### Computed lattice parameter b and lattice parameter a for crystals of space group Cmmm that contain fluorine

The table gives the lattice parameter b and lattice parameter a calculated for 8 crystals of space group Cmmm that contain fluorine. The calculations were performed with the chgnet package at the CHGNet 0.3.0 level.

| crystal | b (Å) | a (Å) |
|---|---|---|
| SiPbN2F2 | 7.7713 | 6.4412 |
| MgHgF4 | 7.3863 | 7.2231 |
| MgCoF4 | 6.7341 | 6.6872 |
| MnCuF4 | 6.6934 | 6.8224 |
| CoNiF4 | 6.6899 | 6.7100 |
| CoPdF4 | 6.8748 | 6.9573 |
| CuAsF4 | 7.2872 | 6.8056 |
| CrCuF4 | 7.1944 | 6.6837 |

The lattice parameter b does not vary in any systematic way with the lattice parameter a for these crystals. Among the crystals considered, MgHgF4 has the largest lattice parameter a, at 7.2231 Å, while the smallest lattice parameter a, 6.4412 Å, is obtained for SiPbN2F2.